Listed: gap between filled and empty levels and maximum atomic spin moment of 11 nitrogen vacancies in crystals that contain nitrogen, computed with HSEsol in VASP. The crystal structures had been relaxed with a different method, PBEsol, before these calculations.

```
crystal     crystal structure                                                     defect  gap between filled and empty levels (eV)  max. spin moment of an atom (μB)
ScGaInN3                 P3m1        N vacancy (next to 3 In and 3 Sc), cell of 23 atoms                                     0.000                              0.09
GaIn3N4                  P3m1                  N vacancy (site 1 of 4), cell of 31 atoms                                     0.000                              0.10
Si3N4                   I-43d                                N vacancy, cell of 27 atoms                                     0.000                              0.10
Si3Ge3N8                  P-6                 N vacancy (next to 3 Si), cell of 27 atoms                                     0.000                              0.10
Sc2AlGaN4                P3m1        N vacancy (next to 1 Al and 3 Sc), cell of 31 atoms                                     0.642                              0.12
MgSiN2                  I-42d                                N vacancy, cell of 31 atoms                                     0.754                              0.13
ScAl2N3                  P3m1        N vacancy (next to 1 Al and 3 Sc), cell of 23 atoms                                     0.563                              0.14
Al2B3N5                    Cm                  N vacancy (site 5 of 5), cell of 29 atoms                                     1.001                              0.14
SiGe5N8                    Pm                  N vacancy (site 2 of 8), cell of 27 atoms                                     0.990                              0.22
MgTiAlInN4               P3m1  N vacancy (next to 1 Al, 1 In and 3 Mg), cell of 31 atoms                                     0.000                              0.23
AlBN2                    P3m1                  N vacancy (next to 1 B), cell of 35 atoms                                     1.525                              0.27
```

Averaged over the 3 crystals that contain indium, the gap between filled and empty levels is 0.000 eV. Over the remaining crystals it is 0.684 eV. A larger maximum atomic spin moment mostly goes with a larger gap between filled and empty levels here. Against this trend, the gap between filled and empty levels of the N vacancy in MgTiAlInN4 (0.000 eV) is smaller than that of the N vacancy in Sc2AlGaN4 (0.642 eV), even though the maximum atomic spin moment of the N vacancy in MgTiAlInN4 (0.23 μB) is larger than that of the N vacancy in Sc2AlGaN4 (0.12 μB).